# Shear modulus and elastic constant C13 of crystals of four elements

The table lists the calculated shear modulus and elastic constant C13 of 9 crystals of four elements, obtained with MACE-MPA-0 in MACE 0.3.16. Mean atomic masses derive from the formulas, not from the calculations.

| crystal | structure | mean atomic mass (u) | shear modulus (GPa) | C13 (GPa) |
|---|---|---|---|---|
| Rb2TaNbO6 | P4/mmm | 54.08 | 112.85 | 81.25 |
| TiNbVCo9 | P4mm | 60.18 | 103.90 | 164.99 |
| Re2WMoO12 | P4mm | 52.76 | 89.45 | 86.09 |
| Lu2GaInO6 | P-6m2 | 63.05 | 66.94 | 118.30 |
| Li3NbGa3O8 | R-3m | 30.06 | 45.44 | 32.52 |
| LiMg2In2Pd3 | P-4m2 | 75.56 | 31.39 | 69.86 |
| Sr2TiMoS6 | I4/m | 51.14 | 27.10 | 57.00 |
| GaIn2As2P | P3m1 | 80.03 | 24.91 | 34.28 |
| AlCuHg2Se4 | I-4 | 100.95 | 17.35 | 42.21 |

The elastic constant C13 ranges from 32.52 GPa for Li3NbGa3O8 to 164.99 GPa for TiNbVCo9. The elastic constant C13 broadly follows the shear modulus: crystals whose shear modulus is higher mostly have a higher elastic constant C13. Rb2TaNbO6 departs from this: its shear modulus is higher than that of Lu2GaInO6 (112.85 GPa against 66.94 GPa), yet its elastic constant C13 is lower (81.25 GPa against 118.30 GPa).